Here we give calculated shear modulus, transverse speed of sound and mean nearest-neighbour distance for 14 crystals of space group P-42m. All values come from PET-MAD-S 1.6 runs in UPET.

| crystal | shear modulus (GPa) | transverse speed of sound (km/s) | mean nearest-neighbour distance (Å) |
|---|---|---|---|
| ScAl2GaN4 | 89 | 4.71 | 1.9390 |
| YTi2AlN4 | 72 | 4.09 | 1.9812 |
| YAl2GaN4 | 71 | 3.98 | 1.9723 |
| AlGaB2As4 | 66 | 3.72 | 2.2207 |
| Al2GaBAs4 | 53 | 3.47 | 2.2685 |
| Y2TiAlN4 | 53 | 3.43 | 2.0358 |
| In4AsPN2 | 35 | 2.42 | 2.3146 |
| In4AsP2N | 29 | 2.33 | 2.3653 |
| In4SbAsP2 | 25 | 2.20 | 2.6192 |
| MgZn2CdS4 | 25 | 2.56 | 2.3849 |
| MgZn2CdSe2S2 | 24 | 2.34 | 2.4329 |
| In4SbAs2P | 24 | 2.09 | 2.6323 |
| Y4P2Se2S | 10 | 1.64 | 2.7228 |
| Y4P2SeS2 | 10 | 1.67 | 2.6988 |

Of all entries, Y4P2Se2S has the largest mean nearest-neighbour distance, at 2.7228 Å, and ScAl2GaN4 the smallest, at 1.9390 Å. Broadly, a higher shear modulus goes with a smaller mean nearest-neighbour distance in this set. Compare YTi2AlN4 and YAl2GaN4: YTi2AlN4 has the higher shear modulus, 72 GPa against 71 GPa, yet its mean nearest-neighbour distance of 1.9812 Å is larger than the 1.9723 Å found for YAl2GaN4.